The 6 crystals of space group Pm-3m considered here were each calculated with PBEsol, using Quantum ESPRESSO 7.5, and their minimum direct gap, shear modulus, linear thermal expansion coefficient at 300 K and transverse speed of sound are collected in the table.

```
crystal   minimum direct gap (eV)  shear modulus (GPa)  linear thermal expansion at 300 K (×10⁻⁶/K)  transverse speed of sound (km/s)
Sr3SbN                       0.19                   41                                        12.98                              2.90
ScIn3N4                      0.83                  109                                        10.65                              3.79
Na4Br3Cl                     4.25                   13                                        41.40                              2.05
Ca4Te3Se                     1.42                   27                                        16.95                              2.51
Ca3SbN                       0.33                   53                                        12.62                              3.73
Sr3CaSe4                     2.00                   30                                        14.94                              2.60
```

The linear thermal expansion coefficient at 300 K ranges from 10.65 ×10⁻⁶/K for ScIn3N4 to 41.40 ×10⁻⁶/K for Na4Br3Cl. Sorting the crystals by shear modulus yields exactly the reverse of the order obtained by sorting them by linear thermal expansion coefficient at 300 K, without a single exception. Of the crystals in the table, 3 contain nitrogen. Their linear thermal expansion coefficient at 300 K averages 12.08 ×10⁻⁶/K, against 24.43 ×10⁻⁶/K for the others.